### Films with (11-20) faces that contain carbon: mean nearest-neighbour distance, work function and density of states near the Fermi level

This table holds mean nearest-neighbour distance, work function and density of states near the Fermi level of 8 films with (11-20) faces that contain carbon. Each value is a PBE result from Quantum ESPRESSO 7.5.

| crystal | crystal structure | film | mean nearest-neighbour distance (Å) | work function (eV) | DOS within 0.2 eV of the Fermi level (states/eV per atom) |
|---|---|---|---|---|---|
| MoSi3C4(11-20) | P3m1 | 7.8 Å | 1.86 | 4.8 | 0.27 |
| MoSiC2(11-20) | R3m | 6.2 Å | 1.88 | 4.6 | 0.34 |
| NbSiC2(11-20) | P3m1 | 9.7 Å | 1.92 | 3.9 | 0.38 |
| NbVCN(11-20) | P3m1 | 5.8 Å | 2.00 | 3.9 | 0.78 |
| TaVC2(11-20) | R-3m | 6.2 Å | 2.03 | 4.2 | 0.56 |
| Ti4C3N(11-20) | R-3m | 7.6 Å | 2.08 | 3.9 | 0.33 |
| TaNbC2(11-20) | P-6m2 | 6.2 Å | 2.10 | 4.1 | 0.61 |
| GePb3C2(11-20) | P3m1 | 6.0 Å | 2.13 | 3.6 | 0.24 |

In this table, work function and density of states near the Fermi level show no clear relation.